Transverse speed of sound, longitudinal speed of sound, mean nearest-neighbour distance and elastic constant C11 for a set of crystals that contain antimony

The table lists 16 crystals that contain antimony with their transverse speed of sound, longitudinal speed of sound, mean nearest-neighbour distance and elastic constant C11. We calculate all values with MACE-MPA-0 in MACE 0.3.16.

| crystal | transverse speed of sound (km/s) | longitudinal speed of sound (km/s) | mean nearest-neighbour distance (Å) | C11 (GPa) |
|---|---|---|---|---|
| Al5SbAs4 (I-4m2) | 2.89 | 5.6 | 2.50 | 122.76 |
| SnSbO4 (I-4m2) | 2.28 | 5.4 | 2.11 | 224.54 |
| Y3ScNi4Sb4 (P-43m) | 2.90 | 5.1 | 2.71 | 184.24 |
| Ga4InSb5 (I-4) | 2.11 | 3.8 | 2.70 | 73.31 |
| La2AgIrSb2 (R3m) | 1.71 | 3.5 | 2.80 | 119.10 |
| LaSb (rock salt) | 2.27 | 3.9 | 3.28 | 118.94 |
| AlGa4Sb5 (I-4) | 2.24 | 4.1 | 2.68 | 78.15 |
| Al2Ga3InSb6 (P3m1) | 2.18 | 4.0 | 2.70 | 85.21 |
| PaSb2 (P4/nmm) | 2.00 | 3.7 | 3.11 | 123.76 |
| MnCo2Sb (Heusler) | 2.48 | 5.1 | 2.60 | 197.06 |
| LaRu2SbO6 (R3) | 2.18 | 5.0 | 2.11 | 224.01 |
| Zr4CoIr3Sb4 (P-43m) | 2.60 | 5.0 | 2.67 | 262.66 |
| GaSbO4 (P3_121) | 1.67 | 3.1 | 1.86 | 33.41 |
| AlSb (NiAs type) | 1.77 | 3.7 | 2.87 | 72.99 |
| Ga4InSb4P (I-4) | 2.20 | 4.0 | 2.56 | 77.63 |
| TaWSb2 (P-6m2) | 2.08 | 4.3 | 2.76 | 211.74 |

The elastic constant C11 and the longitudinal speed of sound tend to rise together. A higher elastic constant C11 usually goes with a higher longitudinal speed of sound. An exception is PaSb2 against AlGa4Sb5. Its elastic constant C11 is higher (123.76 GPa against 78.15 GPa), yet its longitudinal speed of sound is lower (3.7 km/s against 4.1 km/s). The elastic constant C11 of Zr4CoIr3Sb4 is 262.66 GPa. This is the highest value here. The lowest value belongs to GaSbO4, at 33.41 GPa. The mean elastic constant C11 is 69.54 GPa for the 5 crystals that contain gallium and 169.25 GPa for all others. Al5SbAs4 and PaSb2 have nearly the same elastic constant C11, 122.76 GPa and 123.76 GPa. Their longitudinal speed of sound differs clearly: 5.6 km/s against 3.7 km/s.